## The mean nearest-neighbour distance and lattice parameter b of crystals of space group Amm2 that contain oxygen

Using UPET and PET-OMAD-S+D3(BJ), I worked out the mean nearest-neighbour distance and lattice parameter b of 17 crystals of space group Amm2 that contain oxygen. The results are gathered in the table.

\begin{tabular}{lrr}
\hline
crystal & mean nearest-neighbour distance (Å) & b (Å) \\
\hline
Li8SnPbO8 & 1.922 & 8.16 \\
Li8ZrSnO8 & 1.915 & 8.11 \\
Mg3CdO4 & 1.979 & 7.81 \\
Li8SiSnO8 & 1.825 & 7.75 \\
Ta3NbO10 & 1.865 & 7.10 \\
ZrHf3O8 & 2.054 & 7.09 \\
ZrHf2GeO8 & 1.948 & 6.85 \\
ZnBe3O4 & 1.651 & 6.67 \\
BaZr2PbO6 & 2.152 & 5.85 \\
PbZrO3 & 2.090 & 5.83 \\
ScNbPb2O6 & 2.030 & 5.75 \\
ZrTiPb2O6 & 2.009 & 5.73 \\
Sr2ZrTiO6 & 2.051 & 5.68 \\
Sr2HfTiO6 & 2.059 & 5.65 \\
KScHf2O6 & 2.070 & 5.61 \\
BaTiO3 & 2.069 & 5.61 \\
BaSrTi2O6 & 2.074 & 5.53 \\
\hline
\end{tabular}

As a rule of thumb, the mean nearest-neighbour distance and the lattice parameter b pull in opposite directions here: where the mean nearest-neighbour distance is larger, the lattice parameter b tends to be smaller. The tendency does not hold for Mg3CdO4 compared with ZnBe3O4. Although the mean nearest-neighbour distance of Mg3CdO4 is larger (1.979 Å against 1.651 Å), its lattice parameter b, 7.81 Å, is larger than the 6.67 Å of ZnBe3O4.

I found another exception in BaZr2PbO6 and Sr2HfTiO6. Although BaZr2PbO6 has the larger mean nearest-neighbour distance of the two, 2.152 Å versus 2.059 Å, its lattice parameter b is larger: 5.85 Å against 5.65 Å for Sr2HfTiO6. The 3 crystals that contain tin average 8.01 Å in lattice parameter b. The remaining ones average 6.20 Å.